**Calculated densities of states near the Fermi level for crystals of two elements**

Below you'll find densities of states near the Fermi level of 17 crystals of two elements, as calculated with LDA in FLEUR. For the structures themselves, a prior relaxation with PBE was used. Mean atomic masses are taken from the formulas rather than calculated.

```json
[
  {"crystal": "TiB2 (P6/mmm)", "mean atomic mass (u)": 23, "DOS within 0.2 eV of the Fermi level (states/eV per atom)": 0.13},
  {"crystal": "MoP2 (C2/m)", "mean atomic mass (u)": 53, "DOS within 0.2 eV of the Fermi level (states/eV per atom)": 0.25},
  {"crystal": "Ag3Au (Cmmm)", "mean atomic mass (u)": 130, "DOS within 0.2 eV of the Fermi level (states/eV per atom)": 0.27},
  {"crystal": "AgAu2 (Cmcm)", "mean atomic mass (u)": 167, "DOS within 0.2 eV of the Fermi level (states/eV per atom)": 0.30},
  {"crystal": "SnSb7 (R3m)", "mean atomic mass (u)": 121, "DOS within 0.2 eV of the Fermi level (states/eV per atom)": 0.34},
  {"crystal": "PtGe2 (Pnnm)", "mean atomic mass (u)": 113, "DOS within 0.2 eV of the Fermi level (states/eV per atom)": 0.37},
  {"crystal": "Hf2Au (I4/mmm)", "mean atomic mass (u)": 185, "DOS within 0.2 eV of the Fermi level (states/eV per atom)": 0.38},
  {"crystal": "Pt2Si (P6_3/mmc)", "mean atomic mass (u)": 139, "DOS within 0.2 eV of the Fermi level (states/eV per atom)": 0.40},
  {"crystal": "PtPb2 (I4/mcm)", "mean atomic mass (u)": 203, "DOS within 0.2 eV of the Fermi level (states/eV per atom)": 0.55},
  {"crystal": "W2C (P-31m)", "mean atomic mass (u)": 127, "DOS within 0.2 eV of the Fermi level (states/eV per atom)": 0.59},
  {"crystal": "LaBi3 (Cu3Au type)", "mean atomic mass (u)": 191, "DOS within 0.2 eV of the Fermi level (states/eV per atom)": 0.59},
  {"crystal": "LaHg2 (P6/mmm)", "mean atomic mass (u)": 180, "DOS within 0.2 eV of the Fermi level (states/eV per atom)": 0.76},
  {"crystal": "NbRe2 (I4/mmm)", "mean atomic mass (u)": 155, "DOS within 0.2 eV of the Fermi level (states/eV per atom)": 0.81},
  {"crystal": "CaNi2 (cubic Laves)", "mean atomic mass (u)": 52, "DOS within 0.2 eV of the Fermi level (states/eV per atom)": 0.92},
  {"crystal": "Cr3Os (Pm-3n)", "mean atomic mass (u)": 87, "DOS within 0.2 eV of the Fermi level (states/eV per atom)": 1.39},
  {"crystal": "Nb3Ga (Pm-3n)", "mean atomic mass (u)": 87, "DOS within 0.2 eV of the Fermi level (states/eV per atom)": 1.57},
  {"crystal": "NbRu (CsCl type)", "mean atomic mass (u)": 97, "DOS within 0.2 eV of the Fermi level (states/eV per atom)": 1.59}
]
```

There's no obvious connection between density of states near the Fermi level and mean atomic mass in these numbers.